CHGNet 0.3.0+D3(BJ) calculations in the chgnet package supply the surface energy and mean nearest-neighbour distance for the 12 films with (001) faces of this table.

| crystal | crystal structure | film | surface energy (J/m²) | mean nearest-neighbour distance (Å) |
|---|---|---|---|---|
| NaBF4(001) | Cmcm | 3.4 Å | 0.2 | 1.572 |
| SiGeO4(001) | P-42_1m | 5.6 Å | 0.8 | 1.692 |
| Si2GeN4(001) | P2_1/m | 13.6 Å | 2.0 | 1.747 |
| CdSe2O5(001) | C2/c | 5.2 Å | 0.3 | 1.777 |
| TaAlO4(001) | P2/c | 7.3 Å | 1.5 | 1.868 |
| HfTiO4(001) | C2/m | 6.5 Å | 0.7 | 1.897 |
| GeSnO4(001) | P-42_1m | 12.2 Å | 1.9 | 1.929 |
| NaZnF3(001) | Pnma | 10.8 Å | 0.6 | 2.074 |
| ScInO3(001) | C2/m | 13.1 Å | 0.8 | 2.089 |
| CdS2(001) | Pa-3 | 9.4 Å | 0.4 | 2.288 |
| RhSi(001) | P2_13 | 9.4 Å | 1.3 | 2.448 |
| BaTiAg2Se4(001) | I222 | 8.4 Å | 0.4 | 2.565 |

The mean nearest-neighbour distance ranges from 1.572 Å for NaBF4(001) to 2.565 Å for BaTiAg2Se4(001). No clear link between the mean nearest-neighbour distance and the surface energy appears in these data. A near match in mean nearest-neighbour distance (1.747 Å for Si2GeN4(001), 1.777 Å for CdSe2O5(001)) comes with a clear gap in surface energy (2.0 J/m² against 0.3 J/m²).